Using UPET at the PET-OMat-S level, we calculated the Poisson's ratio, shear modulus, elastic constant C11 and density of 21 crystals that contain nitrogen. The results are tabulated below.

| crystal | structure | Poisson's ratio | shear modulus (GPa) | C11 (GPa) | density (g/cm³) |
|---|---|---|---|---|---|
| LuSc4N5 | I4/m | 0.1888 | 147.6 | 379 | 5.916 |
| ScAl2GaN4 | P4/mmm | 0.2057 | 156.6 | 437 | 4.819 |
| VCrMo4N6 | P3m1 | 0.2286 | 208.6 | 494 | 8.252 |
| ZrTi2CN2 | I4mm | 0.2335 | 158.9 | 465 | 5.822 |
| Al5GaN6 | R3 | 0.2360 | 120.8 | 368 | 3.693 |
| Ga3AlN4 | P-43m | 0.2369 | 110.4 | 263 | 5.288 |
| TiN | rock salt | 0.2672 | 153.3 | 531 | 5.338 |
| Sc4GaN5 | R-3m | 0.2691 | 107.8 | 388 | 4.744 |
| CeHfN2 | P4/mmm | 0.2778 | 102.0 | 299 | 10.434 |
| ScGa5N6 | P-4m2 | 0.2810 | 81.3 | 311 | 5.404 |
| HfCr2N3 | I4/mmm | 0.2881 | 98.6 | 363 | 8.941 |
| HfTa2N3 | P-6m2 | 0.2916 | 140.0 | 423 | 14.263 |
| Hf2Nb2VN5 | I4/mmm | 0.2982 | 124.4 | 417 | 10.058 |
| ScAlN2 | P3m1 | 0.3259 | 61.6 | 248 | 3.295 |
| CdNi3N | Pm-3m | 0.3415 | 64.9 | 290 | 8.790 |
| Nb4MoCN4 | R3m | 0.3444 | 81.7 | 307 | 8.060 |
| TiMoN2 | P4/mmm | 0.3645 | 83.4 | 408 | 7.237 |
| Cd2Cu2N | P4/mmm | 0.3884 | 16.3 | 164 | 7.464 |
| VRuN2 | P4/mmm | 0.3905 | 70.0 | 363 | 7.936 |
| Fe3PdN | Pm-3m | 0.3912 | 39.2 | 249 | 8.238 |
| LiCdN | half-Heusler | 0.4134 | 19.5 | 194 | 5.652 |

The elastic constant C11 and the shear modulus broadly move together: crystals with a higher elastic constant C11 mostly show a higher shear modulus. VRuN2 and Ga3AlN4 go against this tendency. VRuN2 has the higher elastic constant C11 (363 GPa against 263 GPa), yet its shear modulus is lower (70.0 GPa against 110.4 GPa).

Averaged over the 3 crystals that contain cadmium, the shear modulus is 33.6 GPa. The remaining crystals average 113.7 GPa. The shear modulus ranges from 16.3 GPa for Cd2Cu2N to 208.6 GPa for VCrMo4N6.